The table below lists the lattice parameter a and elastic constant C12 of 13 crystals with the cubic perovskite structure, all calculated with PBE in VASP.

```
crystal	a (Å)	C12 (GPa)
CsSrI3	6.48	4
CsPbI3	6.41	5
CsTlBr3	5.87	13
KCdCl3	5.26	18
RbCdCl3	5.28	18
CsCdCl3	5.33	19
MgTlH3	4.04	25
KCdF3	4.47	31
CsMnF3	4.39	44
SrPbO3	4.29	47
ZnCuH3	3.53	76
PbTiO3	3.97	117
SiPbO3	3.75	165
```

The elastic constant C12 and the lattice parameter a run roughly against each other: a higher elastic constant C12 usually comes with a smaller lattice parameter a. CsMnF3 and MgTlH3 go against this trend. CsMnF3 has the higher elastic constant C12 of the two (44 GPa against 25 GPa), yet its lattice parameter a, 4.39 Å, is larger than that of MgTlH3, 4.04 Å.

The 3 crystals that contain oxygen have a mean elastic constant C12 of 110 GPa, compared with 25 GPa for the rest. The highest elastic constant C12 in the table belongs to SiPbO3 (165 GPa), the lowest to CsSrI3 (4 GPa).